# Crystals of three elements: minimum optical phonon frequency and maximum zone-centre phonon frequency without LO shift

This entry covers 17 crystals of three elements. Their minimum optical phonon frequency and maximum zone-centre phonon frequency without LO shift come from PET-OMat-S calculations run in UPET. The mean atomic mass needs no calculation, since the formula alone fixes it.

\begin{tabular}{lrrr}
\hline
crystal & min. optical phonon at Γ (cm⁻¹) & mean atomic mass (u) & max. phonon at Γ, no LO shift (cm⁻¹) \\
\hline
Si8Ge5C3 (Pm) & -561 & 39.0 & 743 \\
NbSbO4 (Cmmm) & -208 & 46.4 & 627 \\
Ni4PdPt (R-3m) & -84 & 89.4 & 242 \\
Al3GaCu2 (Pmmm) & -53 & 46.3 & 338 \\
HfRuN (Pm) & -49 & 97.9 & 567 \\
Hg2TeS (P4/mmm) & -48 & 140.2 & 154 \\
Au2IBr (R3m) & -38 & 150.2 & 140 \\
In2TeS (Ima2) & -33 & 97.3 & 283 \\
LiCdBi (P4/nmm) & 25 & 109.4 & 279 \\
Si5Ge2Sn5 (P3m1) & 28 & 73.3 & 401 \\
AlGa7As8 (P-4m2) & 41 & 69.7 & 368 \\
CoAgO2 (P6\_3/mmc) & 42 & 49.7 & 655 \\
Sr2NdIn (Heusler) & 44 & 108.6 & 103 \\
YScPb (I4/mmm) & 59 & 113.7 & 202 \\
Zr4VN5 (R-3m) & 103 & 48.6 & 521 \\
HfMoN (P3m1) & 112 & 96.1 & 538 \\
LaNi2Si3 (P6/mmm) & 117 & 56.8 & 370 \\
\hline
\end{tabular}

The minimum optical phonon frequency and the mean atomic mass vary largely independently of each other across the table. If a phonon frequency below is negative, read it as imaginary. That is a sign the structure, in this form, is not stable.